### Calculated density, mean nearest-neighbour distance and formation energy of crystals of space group P2_1

The density, mean nearest-neighbour distance and formation energy in this table rest on calculations with PBE in Quantum ESPRESSO 7.5 and cover 11 crystals of space group P2_1. The mean atomic mass does not come from the calculations. It follows from the formula.

| crystal | density (g/cm³) | mean nearest-neighbour distance (Å) | mean atomic mass (u) | formation energy (eV/atom) |
|---|---|---|---|---|
| Ru2SiGe | 9.0 | 2.43 | 75.71 | -0.432 |
| CoAsP | 6.3 | 2.27 | 54.94 | -0.392 |
| InSn2 | 6.9 | 3.06 | 117.41 | 0.049 |
| CoRuSn2 | 9.7 | 2.64 | 99.36 | 0.034 |
| NiPdSiGe | 7.6 | 2.39 | 66.46 | -0.398 |
| CdAgIrSn | 11.4 | 2.72 | 132.80 | 0.001 |
| Co2SiGe | 7.8 | 2.34 | 54.65 | -0.348 |
| Co3NiSi4 | 6.6 | 2.33 | 43.48 | -0.540 |
| CoIrSi2 | 10.4 | 2.37 | 76.83 | -0.572 |
| HfVO4 | 7.1 | 1.92 | 48.90 | -2.857 |
| CoPdSi2 | 7.3 | 2.40 | 55.38 | -0.386 |

As a rule, the mean nearest-neighbour distance is larger where the formation energy is higher, with some exceptions. One exception involves Co2SiGe and Ru2SiGe. The formation energy of Co2SiGe (-0.348 eV/atom) exceeds that of Ru2SiGe (-0.432 eV/atom), while its mean nearest-neighbour distance (2.34 Å) is smaller than that of Ru2SiGe (2.43 Å). The tendency fails for CoAsP and CoIrSi2 too. Here CoAsP has the higher formation energy, -0.392 eV/atom against -0.572 eV/atom, but its mean nearest-neighbour distance (2.27 Å) is smaller than that of CoIrSi2 (2.37 Å). Among the crystals that contain tin, 3 in number, the formation energy averages 0.028 eV/atom. Among the rest it averages -0.741 eV/atom. No crystal here exceeds InSn2 in formation energy (0.049 eV/atom), and none falls below HfVO4 (-2.857 eV/atom).

Volumes from PBE tend to come out slightly larger than measured ones, which makes the densities slightly too low.